### Results for point defects in crystals that contain caesium: defect formation energy and maximum shift of a host atom

For this sheet I ran PBEsol calculations in VASP 6.6.1 on 16 point defects in crystals that contain caesium. The table gives the resulting defect formation energy and maximum shift of a host atom.

| crystal | crystal structure | defect | defect formation energy (eV) | max. shift of a host atom (Å) |
|---|---|---|---|---|
| CsO2 | I4/mmm | N interstitial, cell of 25 atoms | -1.1 | 1.41 |
| CsI | rock salt | Cs vacancy, cell of 31 atoms | 4.5 | 0.14 |
| Cs6CuAuO2 | P-6m2 | O vacancy, cell of 29 atoms | 3.5 | 0.38 |
| Cs2SnI4BrCl | I4mm | Cl interstitial, cell of 37 atoms | 0.6 | 0.12 |
| CsRbH2 | P4/mmm | Rb-on-Cs antisite, cell of 32 atoms | 0.1 | 0.05 |
| CsMnCl3 | R3m | Cl vacancy (site 1 of 3), cell of 29 atoms | 3.4 | 0.33 |
| Cs2BrCl | P4/mmm | Cs vacancy, cell of 31 atoms | 4.6 | 0.25 |
| CsKNiF6 | F-43m | K vacancy, cell of 35 atoms | 6.5 | 0.16 |
| Cs2PdCl4 | P4/mmm | Cs vacancy, cell of 27 atoms | 4.7 | 0.16 |
| Cs2InAgCl6 | Fm-3m | Cs vacancy, cell of 29 atoms | 4.8 | 0.11 |
| CsW3O9 | P6/mmm | W vacancy, cell of 25 atoms | 15.9 | 0.76 |
| Cs2LiSbCl6 | P4/mmm | H interstitial, cell of 31 atoms | 0.7 | 0.42 |
| Cs5Br2Cl3 | Cmmm | Br vacancy, cell of 29 atoms | 4.2 | 0.02 |
| Cs2NaAsO4 | P2_1/m | Na vacancy, cell of 31 atoms | 4.2 | 0.47 |
| Cs2SiAs2 | Ibam | As-on-Si antisite, cell of 30 atoms | 1.2 | 0.16 |
| Cs2ScAgCl6 | Fm-3m | Cl vacancy, cell of 29 atoms | 3.7 | 1.29 |

The maximum shift of a host atom is largest for the N interstitial in CsO2, with 1.41 Å, and smallest for the Br vacancy in Cs5Br2Cl3, with 0.02 Å. No clear tendency links the maximum shift of a host atom to the defect formation energy among these crystals. All defects here are neutral. Their energies refer to atoms exchanged with the pure elements.